This table holds calculated basal-plane lattice thermal conductivity at 300 K and bulk modulus for 7 crystals of space group P3m1. The method was PET-OMAD-S, and the program was UPET.

```
crystal,basal-plane lattice thermal conductivity at 300 K (W/(m K)),bulk modulus (GPa)
InAlSb2,11.4,46.1
Zn3HgSeS3,3.7,65.6
Al6Sb2AsP3,24.1,66.6
Al2Ga4As3P3,33.7,71.2
Si7Ge5,44.8,78.1
AlGa3P4,54.1,78.2
Al2GaP3,48.1,81.4
```

- Where the basal-plane lattice thermal conductivity at 300 K is higher, the bulk modulus is mostly higher too.
- The tendency fails for InAlSb2 and Zn3HgSeS3: basal-plane lattice thermal conductivity at 300 K 11.4 W/(m K) against 3.7 W/(m K), bulk modulus 46.1 GPa against 65.6 GPa. The crystal with the higher basal-plane lattice thermal conductivity at 300 K, InAlSb2, has the lower bulk modulus.
- Mean bulk modulus: 76.9 GPa for the 3 crystals that contain gallium, 64.1 GPa for the others.
- Of all entries, Al2GaP3 has the highest bulk modulus (81.4 GPa) and InAlSb2 the lowest (46.1 GPa).